For 9 films that contain nickel, we calculated the density of states near the Fermi level and work function with r2SCAN, using VASP 6.6.1. The results are collected in the table below. The crystal structures had been relaxed with LDA before these calculations.

| crystal | crystal structure | film | DOS within 0.2 eV of the Fermi level (states/eV per atom) | work function (eV) |
|---|---|---|---|---|
| LaNiBN(100) | P4/nmm | 5.6 Å | 0.49 | 2.835 |
| Sc2Ni2Sn(100) | P4/mbm | 10.5 Å | 0.50 | 3.168 |
| Fe2Ni3(100) | C2/m | 7.1 Å | 0.90 | 4.336 |
| Al6NiRu(11-20) | P-6m2 | 4.2 Å | 0.33 | 4.381 |
| Ni2PdPtSi2(11-20) | P3m1 | 3.9 Å | 0.66 | 4.622 |
| FeCoNiPt(110) | P4mm | 5.5 Å | 0.73 | 4.901 |
| VNi2(001) | Immm | 14.8 Å | 1.02 | 4.986 |
| CoNiSi2(010) | Pmn2_1 | 10.3 Å | 0.65 | 5.018 |
| NiMo2B2(010) | Immm | 6.7 Å | 0.41 | 5.103 |

Comparing the density of states near the Fermi level with the work function, no clear trend emerges across these crystals. Of all the entries, VNi2(001) reaches the highest density of states near the Fermi level (1.02 states/eV per atom), while Al6NiRu(11-20) has the lowest density of states near the Fermi level (0.33 states/eV per atom).